**Films with (11-20) faces that contain arsenic: calculated electron affinity, ionisation energy and minimum direct gap**

Calculations with LDA, run in SIESTA, gave the electron affinity, ionisation energy and minimum direct gap of 7 films with (11-20) faces that contain arsenic, which are listed in the table. The geometries came from an earlier relaxation with r2SCAN.

```
crystal,crystal structure,film,electron affinity (eV),ionisation energy (eV),minimum direct gap (eV)
AlGaSbAs(11-20),P3m1,6.3 Å,4.7,5.163,0.92
CuSiAsS(11-20),R3m,7.5 Å,4.9,5.457,0.80
Al3Ga2As5(11-20),R3m,8.0 Å,4.2,5.307,1.50
Ga2In3As5(11-20),R3m,8.4 Å,4.1,5.081,1.01
AlGa2SbAs2(11-20),P3m1,4.1 Å,3.7,5.313,1.64
Al5SbAs3P(11-20),R3m,4.0 Å,3.7,5.649,1.97
Ga2In3As3P2(11-20),R3m,6.2 Å,4.7,5.219,0.65
```

A larger electron affinity tended to go with a smaller minimum direct gap in this set. Comparing CuSiAsS(11-20) with Ga2In3As3P2(11-20) went against the tendency: the electron affinity of CuSiAsS(11-20) was larger (4.9 eV against 4.7 eV), yet its minimum direct gap was larger (0.80 eV against 0.65 eV). Of the crystals in the table, Al5SbAs3P(11-20) had the largest minimum direct gap, at 1.97 eV, and Ga2In3As3P2(11-20) the smallest minimum direct gap, at 0.65 eV.